# Point defects in crystals that contain nickel: outward shift of the neighbours, defect formation energy and maximum shift of a host atom

The rows hold 10 point defects in crystals that contain nickel. Their outward shift of the neighbours, defect formation energy and maximum shift of a host atom are calculated values, obtained with PET-OMat-S in UPET.

| crystal | crystal structure | defect | mean outward shift of neighbours (Å) | defect formation energy (eV) | max. shift of a host atom (Å) |
|---|---|---|---|---|---|
| ZrZnNi4 | F-43m | Zr vacancy, cell of 23 atoms | −0.1 | 4.06 | 0.3 |
| Zn3Ni2Si | Fd-3m | Ni vacancy, cell of 23 atoms | 0.0 | 1.52 | 0.1 |
| NiSi2 | I4/mmm | Ni vacancy, −0.75% biaxial strain in the (001) plane, cell of 23 atoms | −0.1 | 2.33 | 0.3 |
| TiCoNi2Si2 | Pmc2_1 | Co vacancy, cell of 23 atoms | 0.0 | 1.42 | 0.1 |
| ThNi2 | cubic Laves | Th vacancy, cell of 23 atoms | −0.1 | −1.46 | 0.7 |
| CaNi4Si2Pb | P-6m2 | Si-on-Pb antisite, cell of 32 atoms | −0.2 | −0.22 | 0.3 |
| LuAlNiRe | F-43m | Ni-on-Lu antisite, cell of 32 atoms | −0.2 | −0.54 | 0.3 |
| La2Ni2Sn | P4/mbm | Ni vacancy, cell of 29 atoms | 0.0 | 0.31 | 0.2 |
| Ti2TaAl11Ni2 | P4mm | Ti-on-Ni antisite (next to 12 Al), cell of 32 atoms | 0.0 | 0.26 | 0.1 |
| Ni2Pt | CdI2 type | Pt-on-Ni antisite, cell of 27 atoms | 0.0 | −0.24 | 0.1 |

At the top for defect formation energy stands the Zr vacancy in ZrZnNi4, with 4.06 eV. At the bottom stands the Th vacancy in ThNi2, with −1.46 eV. In this table the defect formation energy neither rises nor falls with the outward shift of the neighbours in any clear way. The energies are for neutral defects, with atoms exchanged with the pure elements.